Listed below are the Young's modulus, elastic constant C11 and effective electron mass of 12 crystals of three elements. All values were obtained from calculations with PBEsol in VASP 6.6.1.

```
crystal                    Young's modulus (GPa)  C11 (GPa)  electron mass (mₑ)
NaO3F (P2_13)                              27.82       36.6               4.534
TiSO (P2_13)                              162.60      242.8               1.070
LaTlS2 (R-3m)                              59.14       82.1               1.069
Sr2SiO4 (I4/mmm)                          211.51      231.3               0.524
Cs4SnS4 (P-43m)                            18.43       26.9               0.516
CaLiH3 (cubic perovskite)                 124.71      138.8               0.458
KSbO3 (R-3)                                88.48      171.6               0.440
AlAgCl4 (P-42c)                             6.94       10.2               0.440
Hf3Sn3N8 (R3)                              77.39      168.4               0.265
NaGaSe2 (I-42d)                            23.98       63.5               0.200
ZnGa2Se4 (I-4)                             65.50       63.5               0.126
Ga3AlAs4 (R3m)                            105.38      134.0               0.042
```

The Young's modulus ranges from 6.94 GPa for AlAgCl4 to 211.51 GPa for Sr2SiO4. A higher elastic constant C11 tends to go with a higher Young's modulus in this table. An exception is found in KSbO3 and CaLiH3: KSbO3 has the higher elastic constant C11 of the two (171.6 GPa against 138.8 GPa), yet its Young's modulus is lower than that of CaLiH3 (88.48 GPa against 124.71 GPa). The 4 crystals that contain oxygen have a mean Young's modulus of 122.60 GPa, the others one of 60.18 GPa.